The following table gathers 7 films with (100) faces, together with their minimum direct gap, electron affinity and ionisation energy as calculated at the PBE level in Quantum ESPRESSO 7.5. All calculations start from structures that were relaxed with LDA in a previous step.

| crystal | crystal structure | film | minimum direct gap (eV) | electron affinity (eV) | ionisation energy (eV) |
|---|---|---|---|---|---|
| HfO2(100) | P4_2/nmc | 5.3 Å | 2.453 | 1.953 | 4.405 |
| ZrO2(100) | P4_2/nmc | 5.3 Å | 2.508 | 2.008 | 4.510 |
| Sc2GeTe2Se2(100) | Imm2 | 8.3 Å | 0.499 | 4.035 | 4.373 |
| TiSnO4(100) | I-4m2 | 7.6 Å | 3.285 | 4.128 | 7.038 |
| ZnGeN2(100) | Pna2_1 | 13.5 Å | 1.115 | 4.256 | 5.371 |
| B3PN2(100) | Imm2 | 8.3 Å | 1.869 | 4.298 | 5.931 |
| HfGeO4(100) | Cmmm | 12.9 Å | 1.426 | 6.449 | 7.875 |

The ionisation energy ranges from 4.373 eV for Sc2GeTe2Se2(100) up to 7.875 eV for HfGeO4(100). If you plot the ionisation energy against the electron affinity, most points follow a rising trend, so a larger electron affinity usually means a higher ionisation energy. You can see an exception in Sc2GeTe2Se2(100) and HfO2(100): Sc2GeTe2Se2(100) has the larger electron affinity of the two, 4.035 eV compared with 1.953 eV, and still its ionisation energy (4.373 eV) is lower than that of HfO2(100) (4.405 eV).